### Calculated lattice parameter c, formation energy and mean nearest-neighbour distance of crystals of space group C2/c that contain boron

We compute the lattice parameter c, formation energy and mean nearest-neighbour distance of 6 crystals of space group C2/c that contain boron with MACE-MPA-0, using MACE, and collect the results in the table below. We derive the mean atomic mass from each formula, independently of the calculations.

```
crystal  c (Å)  formation energy (eV/atom)  mean atomic mass (u)  mean nearest-neighbour distance (Å)
Co4B3    7.553                     -0.2816                 38.31                                1.964
Fe4B3    7.537                     -0.3223                 36.54                                1.962
Na4B2O5  6.403                     -2.2126                 17.60                                1.741
Li4B2O5  6.353                     -2.3963                 11.76                                1.599
NaMgBO3  5.591                     -2.5453                 17.68                                1.699
LiMgBO3  5.444                     -2.5591                 15.01                                1.614
```

The mean nearest-neighbour distance and the mean atomic mass follow a common trend: where the mean nearest-neighbour distance is larger, the mean atomic mass is usually higher too. One exception is Na4B2O5: its mean nearest-neighbour distance is larger than that of NaMgBO3 (1.741 Å against 1.699 Å), yet its mean atomic mass is lower (17.60 u against 17.68 u).